This table gathers calculated values of bulk modulus, Poisson's ratio, mean nearest-neighbour distance and Debye temperature for 14 crystals that contain carbon. The calculations used MACE-MPA-0 and were run in MACE.

```
crystal     structure  bulk modulus (GPa)  Poisson's ratio  mean nearest-neighbour distance (Å)  elastic Debye temperature (K)
Si2CSO             Cc                49.4           0.1764                                1.790                         534.60
AlFe3C          Pm-3m               215.1           0.2676                                2.028                         643.89
V3AlC2       P6_3/mmc               231.5           0.2610                                2.132                         753.17
HfTi2C3         P-3m1               252.9           0.1999                                2.213                         729.05
HfVWC2            R3m               260.1           0.3326                                2.139                         415.33
Hf2Ti3C2N3       Imm2               274.5           0.2317                                2.165                         676.44
HfNbCN         P4/mmm               308.0           0.2716                                2.255                         577.33
Ta2CrC3          Immm               308.3           0.2910                                2.153                         537.82
Nb2V2CN3         Imm2               309.2           0.3463                                2.124                         601.10
Zr3Ta4C7          R3m               329.5           0.2380                                2.265                         637.05
WMoC           Pna2_1               337.6           0.3317                                2.113                         453.42
TaNb2CN2         P3m1               339.0           0.3329                                2.238                         531.34
TiNb4C2N3       P-6m2               340.9           0.3503                                2.226                         592.61
VMoC2          P4/mmm               349.6           0.2960                                2.137                         741.18
```

TiNb4C2N3 shows the highest Poisson's ratio in the table, at 0.3503, while Si2CSO shows the lowest, at 0.1764. The Poisson's ratio and the bulk modulus broadly rise together: where the Poisson's ratio is higher, the bulk modulus is mostly higher.

HfVWC2 and Zr3Ta4C7 go against this trend: HfVWC2 has the higher Poisson's ratio of the two (0.3326 against 0.2380), yet its bulk modulus is lower (260.1 GPa against 329.5 GPa). On average, the Poisson's ratio is 0.3253 for the 4 crystals that contain niobium and 0.2626 for the others.